For 16 crystals of four elements, the net spin moments per atom were calculated with HSEsol using VASP, and the results are given below. Before these calculations, the structures had been relaxed with r2SCAN. Unlike the other columns, the mean atomic mass was obtained from the formula alone.

```
crystal             net moment per atom (μB)  mean atomic mass (u)
BaHfFe2O6 (P4/mmm)                      1.00                  52.4
BaZrFe2O6 (P4/mmm)                      1.00                  43.6
CaFeSbF (P4/nmm)                        0.82                  59.2
FeRuSb2O6 (Cm)                          0.60                  49.6
VCuCl2F (P2/m)                          0.60                  40.9
Ti2FeRuO6 (Cm)                          0.40                  34.9
CoCu2SnSe4 (I-42m)                      0.37                  77.6
ZrRuPb2O6 (Fm-3m)                       0.20                  70.3
TiRu2BiO6 (R3)                          0.10                  55.5
ZnCuGe2O6 (R3)                          0.10                  37.0
ZnCuSn2O6 (R3)                          0.10                  46.2
Y2TiAlO6 (P4/mmm)                       0.09                  34.9
ZrHf2VO8 (Cmmm)                         0.08                  52.3
ZrHfCrN3 (P3m1)                         0.00                  60.6
BaMnSbF (P4/nmm)                        0.00                  83.3
TiCrCN (Cm)                             0.00                  31.5
```

No clear relation between net spin moment per atom and mean atomic mass was seen in this table. Averaged over the 5 crystals that contain iron, the net spin moment per atom was 0.76 μB. For the remaining crystals the mean was 0.15 μB.